## Calculated outward shift of the neighbours, density of states near the Fermi level and maximum shift of a host atom of gallium vacancies

This table holds calculated outward shift of the neighbours, density of states near the Fermi level and maximum shift of a host atom for 10 gallium vacancies, obtained with r2SCAN in the unnamed code.

| crystal | crystal structure | defect | mean outward shift of neighbours (Å) | DOS within 0.4 eV of the Fermi level (states/eV per atom) | max. shift of a host atom (Å) |
|---|---|---|---|---|---|
| Ga4In2Sb5As | Pm | Ga vacancy (site 2 of 4), cell of 23 atoms | −0.18 | 0.302 | 0.308 |
| Ga2In2Sb3As | R3m | Ga vacancy (next to 1 As and 3 Sb), cell of 31 atoms | −0.18 | 0.250 | 0.258 |
| AlGa | Pm | Ga vacancy (next to 9 Al and 3 Ga), cell of 31 atoms | −0.07 | 0.344 | 0.170 |
| ZrTi2Ga4 | I4/mmm | Ga vacancy, cell of 27 atoms | −0.06 | 0.681 | 0.070 |
| LaGa3Pd2 | P6/mmm | Ga vacancy, cell of 35 atoms | −0.05 | 0.422 | 0.076 |
| ScZrGa2Ge2 | Amm2 | Ga vacancy (site 1 of 2), cell of 35 atoms | −0.05 | 0.404 | 0.137 |
| Th2Ga | I4/mcm | Ga vacancy, cell of 23 atoms | 0.02 | 0.990 | 0.096 |
| BaGa6Ir | P4/mmm | Ga vacancy (next to 5 Ga), cell of 31 atoms | 0.05 | 0.424 | 0.084 |
| ScAl2GaP4 | P4/mmm | Ga vacancy, +3% biaxial strain in the (001) plane, cell of 31 atoms | 0.08 | 0.335 | 0.148 |
| Ga5PN4 | R3m | Ga vacancy (site 2 of 5), cell of 29 atoms | 0.26 | 0.264 | 0.295 |

We saw no clear link between the outward shift of the neighbours and the maximum shift of a host atom of these crystals.